### How crystals that contain molybdenum compare in density of states near the Fermi level and Fermi velocity

What follows are the calculated density of states near the Fermi level and Fermi velocity of 7 crystals that contain molybdenum. The method was TPSS, and the program was VASP. The geometries used here were relaxed in advance with r2SCAN. Unlike the other columns, the mean atomic mass is not a calculated value. It is read off the formula.

| crystal | structure | DOS within 0.2 eV of the Fermi level (states/eV per atom) | mean atomic mass (u) | mean Fermi velocity (×10⁵ m/s) |
|---|---|---|---|---|
| NbW2Mo | P2/m | 0.4 | 139.13 | 7.59 |
| NbMo | Cmmm | 0.6 | 94.43 | 7.48 |
| NbMo | CsCl type | 0.6 | 94.43 | 8.46 |
| WMoN2 | Imm2 | 0.5 | 76.95 | 5.88 |
| TiMo | Cmme | 1.4 | 71.91 | 2.88 |
| ZrMoN2 | R-3m | 0.5 | 53.80 | 4.82 |
| NaMoO2 | R-3m | 0.3 | 37.73 | 6.25 |

As a rule, the Fermi velocity is higher where the mean atomic mass is higher. The tendency does not hold for TiMo and NaMoO2. Of the two, TiMo has the higher mean atomic mass, at 71.91 u compared with 37.73 u. But its Fermi velocity of 2.88 ×10⁵ m/s is lower than the 6.25 ×10⁵ m/s of NaMoO2.